## Crystals of two elements: mean nearest-neighbour distance and density

For 13 crystals of two elements, the mean nearest-neighbour distance and density were calculated with r2SCAN using VASP 6.6.1, and the results are collected below. The mean atomic mass needs no calculation, since the formula alone fixes it.

| crystal | structure | mean nearest-neighbour distance (Å) | density (g/cm³) | mean atomic mass (u) |
|---|---|---|---|---|
| MgZr | WC type | 3.0452 | 4.320 | 58 |
| Nb2O5 | Pmmn | 1.8574 | 4.500 | 38 |
| LaBr3 | P6_3/m | 3.1013 | 4.945 | 95 |
| Ge5Sn3 | P3m1 | 2.5798 | 5.447 | 90 |
| Mg3Ir | P6_3/mmc | 2.6569 | 6.003 | 66 |
| BiTe | zinc blende | 3.1108 | 6.029 | 168 |
| MnN | zinc blende | 1.8322 | 6.045 | 34 |
| TiNb | P-3m1 | 2.8686 | 6.532 | 70 |
| Zr3O | P6_322 | 2.2736 | 6.692 | 72 |
| ZrZn3 | I4/mmm | 2.7531 | 7.332 | 72 |
| TiSb2 | I4/mcm | 2.8848 | 7.432 | 97 |
| VCo | CsCl type | 2.5020 | 7.566 | 55 |
| TiMo7 | P2/m | 2.7149 | 9.527 | 90 |

The mean nearest-neighbour distance ranges from 1.8322 Å for MnN up to 3.1108 Å for BiTe. The mean nearest-neighbour distance mostly rises along with the mean atomic mass. Ge5Sn3 and MgZr go against this: Ge5Sn3 has a mean atomic mass of 90 u and MgZr one of 58 u, but the mean nearest-neighbour distance is 2.5798 Å for Ge5Sn3 and 3.0452 Å for MgZr, so that of Ge5Sn3 is smaller.